The table lists elastic constant C12, density, maximum zone-centre phonon frequency without LO shift and volume per atom for 11 crystals of space group R3m that contain cobalt, calculated with PET-OMat-S in UPET.

```
crystal,C12 (GPa),density (g/cm³),"max. phonon at Γ, no LO shift (cm⁻¹)",volume per atom (Å³)
Al5CoNi,82.63,4.3,343.45,14.1
LiCoSeO,62.94,5.3,414.73,12.6
MgCoO2,88.55,3.9,599.69,12.3
Al4CoAs4Se,44.02,3.9,363.17,23.1
Co2NiIrSi8,105.24,6.0,372.13,13.6
CoCu2Pt2,134.27,14.2,255.27,13.4
Ti3TaCo8,120.42,8.9,362.46,12.3
Fe2CoPt,136.50,11.8,261.68,12.8
Ti2AlCo,71.77,5.0,286.49,15.0
TiCoPt3Si10,105.00,6.9,382.66,15.7
Ti2Al3Co3,76.52,5.1,332.57,14.3
```

The elastic constant C12 is highest for Fe2CoPt at 136.50 GPa and lowest for Al4CoAs4Se at 44.02 GPa. Crystals with a higher density mostly have a higher elastic constant C12 as well. LiCoSeO and MgCoO2 go against this: LiCoSeO has the higher density (5.3 g/cm³ against 3.9 g/cm³), yet its elastic constant C12 is lower, 62.94 GPa against 88.55 GPa. 3 entries contain platinum. Their elastic constant C12 averages 125.26 GPa, compared with 81.51 GPa for the others.

Calculations of this kind do not show whether all of these crystals can be made. Some of them exist only on paper.